### Band gaps of crystals that contain sulfur

The table below lists the band gaps of 12 crystals that contain sulfur, calculated with B3LYP in the unnamed plane-wave code. All structures had been relaxed with PBEsol before these calculations were made. The mean atomic mass is not a result of the calculations. It follows directly from the chemical formula.

```
crystal,structure,mean atomic mass (u),band gap (eV)
Sn4TeSeS6,R3m,72.81,1.200
Li2SO4,Fddd,15.71,8.493
Na2In3AgS6,C2/m,57.56,2.160
ZnHg4S5,I-4m2,102.80,1.022
Zn3HgTe3S,Pmm2,101.45,1.742
Sn2SeS3,R-3m,68.76,1.806
MgHg4S5,I-4m2,98.70,1.231
Na2SO4,Fddd,20.29,7.277
NbSbS4,I-4,57.15,1.280
Zn3PbS4,P3m1,66.45,1.885
Cd3HgTe3S,Pmm2,119.08,1.192
NaInS2,R-3m,50.48,3.136
```

The mean atomic mass and the band gap tend to run in opposite directions: where the mean atomic mass is higher, the band gap is usually smaller. The trend does not hold for every pair. Zn3HgTe3S has the higher mean atomic mass (101.45 u against 72.81 u), yet its band gap is larger than that of Sn4TeSeS6 (1.742 eV against 1.200 eV).